Calculations with PBE in VASP 6.6.1 provide the ionisation energy and minimum direct gap of 11 films that contain oxygen, which are set out in the table below. Before these calculations were carried out, the crystal structures had been relaxed with a different method, r2SCAN.

| crystal | crystal structure | film | ionisation energy (eV) | minimum direct gap (eV) |
|---|---|---|---|---|
| K2O(110) | antifluorite | 11.2 Å | 2.50 | 1.15 |
| ZrHfO4(001) | P-42_1m | 19.3 Å | 5.54 | 3.51 |
| Ta2O5(010) | Pmmn | 13.0 Å | 5.57 | 2.08 |
| Nb2O5(010) | Pmmn | 12.9 Å | 5.79 | 2.27 |
| ZrO2(100) | P4_2/nmc | 7.2 Å | 5.86 | 3.52 |
| Sc2O3(0001) | P-3m1 | 11.1 Å | 6.94 | 3.96 |
| HfO2(001) | Pbca | 5.1 Å | 7.30 | 3.31 |
| TiO2(110) | P4_2/mnm | 9.7 Å | 7.33 | 1.42 |
| GeO2(110) | rutile | 12.5 Å | 7.86 | 1.72 |
| MgSb2O6(100) | P4_2/mnm | 9.4 Å | 8.16 | 1.86 |
| SiO2(110) | C222_1 | 4.3 Å | 8.35 | 5.63 |

For the crystals considered here, knowing the ionisation energy says little about the minimum direct gap, as no consistent relation between them can be seen. HfO2(001) and TiO2(110) have nearly the same ionisation energy, 7.30 eV and 7.33 eV, yet their values of minimum direct gap differ clearly, at 3.31 eV and 1.42 eV.